Computed ionisation energy and minimum direct gap of films that contain lithium

We compute the ionisation energy and minimum direct gap of 9 films that contain lithium with PBE+D3, using CP2K, and collect the results in the table. We take the crystal structures as relaxed with PBE and do not relax them again.

```json
[
  {"crystal": "Cs2LiCl3(110)", "crystal structure": "Cmcm", "film": "8.4 Å", "ionisation energy (eV)": 5.2, "minimum direct gap (eV)": 4.328},
  {"crystal": "CsLiBr2(100)", "crystal structure": "P4/nmm", "film": "10.5 Å", "ionisation energy (eV)": 6.0, "minimum direct gap (eV)": 4.188},
  {"crystal": "LiMgH3(11-20)", "crystal structure": "R3c", "film": "7.4 Å", "ionisation energy (eV)": 5.5, "minimum direct gap (eV)": 3.357},
  {"crystal": "Li2O(111)", "crystal structure": "antifluorite", "film": "5.3 Å", "ionisation energy (eV)": 4.1, "minimum direct gap (eV)": 3.141},
  {"crystal": "NaLiAl2S4(11-20)", "crystal structure": "P3m1", "film": "9.6 Å", "ionisation energy (eV)": 5.8, "minimum direct gap (eV)": 2.236},
  {"crystal": "LiCuO(110)", "crystal structure": "I4/mmm", "film": "12.0 Å", "ionisation energy (eV)": 3.9, "minimum direct gap (eV)": 1.621},
  {"crystal": "LiGaAsI(11-20)", "crystal structure": "R3m", "film": "10.4 Å", "ionisation energy (eV)": 5.0, "minimum direct gap (eV)": 1.039},
  {"crystal": "Li3P(11-20)", "crystal structure": "P6_3/mmc", "film": "8.5 Å", "ionisation energy (eV)": 4.1, "minimum direct gap (eV)": 1.008},
  {"crystal": "Na3Li3Sb2(11-20)", "crystal structure": "P3m1", "film": "7.6 Å", "ionisation energy (eV)": 3.4, "minimum direct gap (eV)": 0.674}
]
```

CsLiBr2(100) shows the highest ionisation energy in the table (6.0 eV), while Na3Li3Sb2(11-20) shows the lowest (3.4 eV). A larger minimum direct gap tends to go with a higher ionisation energy in this set. Cs2LiCl3(110) and NaLiAl2S4(11-20) run against this tendency: Cs2LiCl3(110) has the larger minimum direct gap of the two (4.328 eV against 2.236 eV), yet its ionisation energy, 5.2 eV, is lower than that of NaLiAl2S4(11-20), 5.8 eV.